The table below lists the change in volume per atom, distance to the site's neighbours and maximum gap near the Fermi level of 19 fluorine-doped crystals, all calculated with PBE in the unnamed plane-wave code.

| crystal | crystal structure | defect | change in volume (%) | mean distance to neighbours (Å) | max. gap near the Fermi level (eV) |
|---|---|---|---|---|---|
| In2PO5 | P-1 | F-doped, cell of 32 atoms | 6.041 | 1.6406 | 1.553 |
| La2Lu2Y2O9 | P3m1 | F-doped, cell of 45 atoms | 0.659 | 2.3879 | 2.597 |
| ZrHf3O8 | P2/m | F-doped, cell of 24 atoms | 1.371 | 2.2938 | 3.322 |
| Mg4ZnO5 | R-3m | F-doped, cell of 40 atoms | 2.118 | 2.2697 | 2.627 |
| Ga2O3 | Ia-3 | F-doped, cell of 40 atoms | 2.021 | 2.2020 | 1.966 |
| ZrHfTi2O8 | Pmm2 | F-doped, cell of 24 atoms | 1.156 | 2.2475 | 2.510 |
| Ba2SrHf3O9 | Cmmm | F-doped, cell of 30 atoms | 0.536 | 2.2600 | 3.688 |
| MgZn3O4 | I222 | F-doped, −1.5% biaxial strain in the (100) plane, cell of 32 atoms | 1.641 | 2.1850 | 1.149 |
| Ag4SO | P-43m | F-doped, cell of 24 atoms | 3.230 | 2.2802 | 0.301 |
| Sc2O3 | C2/m | F-doped, cell of 30 atoms | 0.503 | 2.3117 | 3.414 |
| YTaO4 | P2/c | F-doped, cell of 24 atoms | 0.889 | 2.1777 | 3.901 |
| Mg3Zn2O5 | R-3m | F-doped, cell of 40 atoms | 2.190 | 2.2719 | 2.291 |
| LuGaIn2O6 | R3 | F-doped, cell of 40 atoms | 1.548 | 2.3495 | 1.706 |
| Al2P3H3O9 | P6_3/m | F-doped, cell of 34 atoms | 2.300 | 1.7158 | 2.770 |
| Ta2O5 | Cmmm | F-doped, cell of 28 atoms | 0.408 | 2.0425 | 2.281 |
| Si3GeO8 | P2/m | F-doped, cell of 48 atoms | 2.547 | 1.9889 | 3.147 |
| TaNbO5 | P2_1/m | F-doped, cell of 28 atoms | 0.151 | 2.1029 | 1.819 |
| Li2GeO3 | Cmc2_1 | F-doped, cell of 36 atoms | 1.434 | 1.9985 | 1.991 |
| Nb2O5 | Pbam | F-doped, cell of 28 atoms | -0.524 | 1.9229 | 2.636 |

The largest distance to the site's neighbours in the table belongs to F-doped La2Lu2Y2O9, at 2.3879 Å, while F-doped In2PO5 has the smallest, at 1.6406 Å. Sorting the crystals by distance to the site's neighbours gives no clear ordering of the change in volume per atom. F-doped Ba2SrHf3O9 and F-doped Ag4SO have nearly the same distance to the site's neighbours (2.2600 Å and 2.2802 Å), yet their change in volume per atom differs clearly, 0.536 % against 3.230 %.